## Survey of Young's modulus, lattice parameter a and elastic constant C12 across crystals with the cubic perovskite structure

This table gives the Young's modulus, lattice parameter a and elastic constant C12 of 9 crystals with the cubic perovskite structure. The values are results of calculations with PBE in GPAW 26.7.0.

| crystal | Young's modulus (GPa) | a (Å) | C12 (GPa) |
|---|---|---|---|
| RbPbI3 | 16.40 | 6.385 | 5 |
| RbCdCl3 | 34.80 | 5.269 | 19 |
| KCdCl3 | 33.41 | 5.241 | 19 |
| CsHgF3 | 44.88 | 4.670 | 34 |
| KCdF3 | 55.45 | 4.453 | 31 |
| CaSnO3 | 213.49 | 4.056 | 78 |
| BaRuO3 | 218.36 | 4.045 | 91 |
| SrGeO3 | 286.64 | 3.860 | 97 |
| GeSiO3 | 325.28 | 3.616 | 171 |

At the top of the range lies GeSiO3, with a Young's modulus of 325.28 GPa. At the bottom lies RbPbI3, with 16.40 GPa. On the whole, the lattice parameter a is smaller where the Young's modulus is higher. This is a tendency, not a law. RbCdCl3 is an exception. Its Young's modulus is higher than that of KCdCl3 (34.80 GPa against 33.41 GPa). Yet its lattice parameter a, 5.269 Å, is larger than that of KCdCl3, 5.241 Å.